**Crystals that contain copper: density and mean nearest-neighbour distance**

The values in the table come from PET-OMAD-S calculations in UPET 0.3.1 and give the density and mean nearest-neighbour distance of 12 crystals that contain copper. We take the mean atomic mass directly from the formula rather than from the calculations.

| crystal | structure | density (g/cm³) | mean atomic mass (u) | mean nearest-neighbour distance (Å) |
|---|---|---|---|---|
| Cd2Cu | antifluorite | 8.2 | 96 | 2.6689 |
| Cu2Se | Pn-3m | 5.0 | 69 | 2.2252 |
| ZnCu2SiTe4 | I-42m | 5.8 | 91 | 2.5537 |
| ZnCuAgSnTe4 | I-4 | 6.1 | 108 | 2.6142 |
| TiCu | Amm2 | 6.7 | 56 | 2.5970 |
| Cu2AgPt | Pmm2 | 13.1 | 108 | 2.5718 |
| AlCuRu2 | Pmn2_1 | 9.4 | 73 | 2.5946 |
| CuBi | NiAs type | 10.9 | 136 | 2.6746 |
| In7Cu2Ag2Au | P2 | 9.3 | 112 | 2.7757 |
| CuAu5 | R32 | 18.0 | 175 | 2.8188 |
| BaCuSnO4 | I4mm | 6.8 | 55 | 2.0992 |
| Li2CuS2 | I-4 | 2.9 | 28 | 2.3190 |

On the whole, the mean atomic mass rises with the mean nearest-neighbour distance, with some exceptions. An exception is TiCu: its mean nearest-neighbour distance of 2.5970 Å is larger than that of ZnCu2SiTe4 (2.5537 Å), while its mean atomic mass of 56 u is lower than that of ZnCu2SiTe4 (91 u). The mean nearest-neighbour distance is largest for CuAu5, at 2.8188 Å, and smallest for BaCuSnO4, at 2.0992 Å.